# Densities of states near the Fermi level for a set of crystals of space group Pm-3m that contain carbon

Listed here are 9 crystals of space group Pm-3m that contain carbon together with their densities of states near the Fermi level. The calculations used LDA as implemented in FLEUR. The structures used here had earlier been relaxed with PBEsol. The mean atomic mass follows directly from each formula and is not a result of the calculations.

\begin{tabular}{lrr}
\hline
crystal & DOS within 0.2 eV of the Fermi level (states/eV per atom) & mean atomic mass (u) \\
\hline
HfCo3C & 0.97 & 73 \\
Nb4CN3 & 0.50 & 53 \\
Cr4C3N & 1.11 & 32 \\
Sc3AlC & 0.25 & 35 \\
Mn3AlC & 0.82 & 41 \\
Zr3VC4 & 0.34 & 47 \\
Sc3SnC & 0.49 & 53 \\
ZnNi3C & 0.81 & 51 \\
Ti3AlC & 0.59 & 37 \\
\hline
\end{tabular}

Of all entries, Cr4C3N has the highest density of states near the Fermi level (1.11 states/eV per atom) and Sc3AlC the lowest (0.25 states/eV per atom). Sorting the table by mean atomic mass leaves the density of states near the Fermi level without any clear pattern.